We compute the elastic constant C33 and elastic constant C11 of 16 crystals that contain silicon with PET-OMat-S, using UPET, and collect the results in the table below. The mean atomic mass does not come from the calculations but follows directly from the formula.

```
crystal              C33 (GPa)  C11 (GPa)  mean atomic mass (u)
NiRu3Si8 (R-3m)            239     180.36                 48.88
Hf2CoNi3Si4 (P-4m2)        260     243.91                 70.43
MgSi2GeAs4 (I-4)            42      86.15                 56.60
Ni3Ir3Si2Ge (P-6)          320     284.91                 97.95
HfNbSi2 (R-3m)             160     189.30                 81.89
Ni3Pd3Si2Ge (P-6)          198     244.36                 69.35
CoPtRuSi6 (I4mm)           199     212.83                 58.18
TiSi4GeN8 (I-4)            295     321.52                 24.64
PdIr4Si (P-6m2)            472     344.88                150.56
Hf2V2SiGe (P4mm)           302     194.07                 93.26
Lu2Pd2Si (P4/mbm)          126     126.87                118.17
CaGaNi2Si (I4mm)           123     134.44                 51.05
Ti4Si3Ge (R3)              212      88.80                 43.54
Fe6SiGe2 (P-62m)           165     224.32                 56.49
InFe2Co4Si (R-3m)          270     302.15                 61.29
Si3GeSn2 (P3m1)             87      80.00                 65.72
```

The highest elastic constant C33 belongs to PdIr4Si (472 GPa) and the lowest elastic constant C33 to MgSi2GeAs4 (42 GPa). A higher elastic constant C33 mostly goes with a higher elastic constant C11 in this set. Compared with Fe6SiGe2, NiRu3Si8 has a higher elastic constant C33 (239 GPa against 165 GPa), yet a lower elastic constant C11 (180.36 GPa against 224.32 GPa), contrary to the trend.